# The volume per atom and formation energy of crystals of space group Immm from calculation

The following table gives 9 crystals of space group Immm together with their volume per atom and formation energy, as obtained from PET-MAD-S 1.6 calculations run in UPET 0.3.1. Do not mistake the mean atomic mass for a computed property, because it comes straight from the formula of each crystal.

| crystal | volume per atom (Å³) | formation energy (eV/atom) | mean atomic mass (u) |
|---|---|---|---|
| Hf3Ti4N7 | 10.5 | −1.949 | 58.9 |
| Zr3Hf2C2N3 | 12.3 | −1.671 | 69.7 |
| Zr2NbCN2 | 12.0 | −1.482 | 52.6 |
| WMo3 | 15.9 | −0.004 | 117.9 |
| Ba3Al2Si2 | 31.4 | −0.468 | 74.6 |
| ZrNb4N5 | 11.1 | −1.300 | 53.3 |
| Rb2CdICl3 | 36.3 | −1.726 | 73.8 |
| Cd3TeSe2 | 24.7 | −0.561 | 103.8 |
| Ta3W2C5 | 10.8 | −0.346 | 97.1 |

If you sort the table by formation energy, you will find that a higher formation energy generally means a higher mean atomic mass. Not every pair follows this pattern. Compare ZrNb4N5 and Rb2CdICl3: ZrNb4N5 has the higher formation energy, −1.300 eV/atom to −1.726 eV/atom, and still its mean atomic mass, 53.3 u, is lower than the 73.8 u of Rb2CdICl3. We see a further exception when Zr2NbCN2 is compared with Hf3Ti4N7. Here Zr2NbCN2 has the higher formation energy, −1.482 eV/atom against −1.949 eV/atom for Hf3Ti4N7. Its mean atomic mass, however, is lower: 52.6 u for Zr2NbCN2 and 58.9 u for Hf3Ti4N7. The 4 crystals that contain nitrogen have a mean formation energy of −1.601 eV/atom, while the rest average −0.621 eV/atom. The formation energy ranges from −1.949 eV/atom for Hf3Ti4N7 up to −0.004 eV/atom for WMo3.